Calculated cohesive energies for crystals of two elements

We calculated the cohesive energies for 6 crystals of two elements, using RPA@HF in VASP, and collected the results in the table that follows. The geometries used here come from an earlier relaxation with HSE06+D3. Keep in mind that the mean atomic mass is fixed by the formula and isn't calculated.

| crystal | cohesive energy (eV/atom) | mean atomic mass (u) |
|---|---|---|
| CO2 (P4_2/mnm) | 5.20 | 15 |
| CO2 (rutile) | 5.20 | 15 |
| CO2 (Cmce) | 5.19 | 15 |
| SiS2 (CdI2 type) | 3.82 | 31 |
| CS2 (P4_2/mnm) | 3.71 | 25 |
| SiSe2 (CdI2 type) | 3.26 | 62 |

The 3 crystals that contain oxygen have a mean cohesive energy of 5.20 eV/atom, while the others average 3.60 eV/atom. If you sort by cohesive energy, the mean atomic masses tend to drop as you go, so a higher cohesive energy mostly goes with a lower mean atomic mass. The tendency does not hold for every pair. SiS2 has the higher cohesive energy (3.82 eV/atom against 3.71 eV/atom for CS2), yet its mean atomic mass of 31 u is higher than that of CS2, at 25 u.